In CP2K, with PBE+D4, the band gap, formation energy and mean nearest-neighbour distance were calculated for 8 crystals of four elements, and the table reports the results. The column of mean atomic mass needs no calculation, since it follows from the formula.

```
crystal             band gap (eV)  formation energy (eV/atom)  mean atomic mass (u)  mean nearest-neighbour distance (Å)
Al4As2PN (I-4)               0.93                      -0.639                    38                               2.1221
NaAg2PS4 (P-42c)             1.32                      -0.488                    50                               2.2593
Cd10Te8SeS (Pm)              0.34                      -0.404                   113                               2.7536
CaIn2AsP (P6_3mc)            0.23                      -0.568                    75                               2.7249
LaSbI2N2 (Pmm2)              0.00                      -0.516                    90                               2.5471
ZnCd3Te2S2 (Cmm2)            0.50                      -0.536                    90                               2.5246
GaTlTeSe (R3m)               0.00                      -0.207                   120                               2.6829
Cu2BiSbS4 (P2_1/m)           0.32                      -0.351                    73                               2.3539
```

- Of all entries, Cd10Te8SeS shows the largest mean nearest-neighbour distance and Al4As2PN the smallest, with 2.7536 Å and 2.1221 Å respectively.
- Crystals with a higher mean atomic mass mostly have a larger mean nearest-neighbour distance as well.
- Compare LaSbI2N2 and CaIn2AsP. Although the mean atomic mass of LaSbI2N2 is higher (90 u against 75 u), its mean nearest-neighbour distance (2.5471 Å) is smaller than the 2.7249 Å of CaIn2AsP.

Usually, PBE+D4 gives band gaps that are smaller than those measured. Calculations of this kind do not show whether all of these crystals can be made, and some exist only on paper.